This entry covers 7 crystals with the rock-salt structure that contain carbon. Their density of states near the Fermi level, transverse speed of sound and mean nearest-neighbour distance were calculated with LDA, using CP2K.

```
crystal	DOS within 0.2 eV of the Fermi level (states/eV per atom)	transverse speed of sound (km/s)	mean nearest-neighbour distance (Å)
SiC	0.13	7.48	1.999
TiC	0.15	6.28	2.128
ZrC	0.15	5.11	2.317
GeC	0.39	4.05	2.144
SnC	0.42	3.58	2.349
InC	0.49	2.94	2.368
VC	0.53	6.31	2.045
```

Sorting by mean nearest-neighbour distance roughly sorts by transverse speed of sound in the opposite direction. The match is not exact. ZrC has a larger mean nearest-neighbour distance than GeC, at 2.317 Å against 2.144 Å. Yet its transverse speed of sound is higher, at 5.11 km/s against 4.05 km/s. The transverse speed of sound ranges from 2.94 km/s for InC to 7.48 km/s for SiC.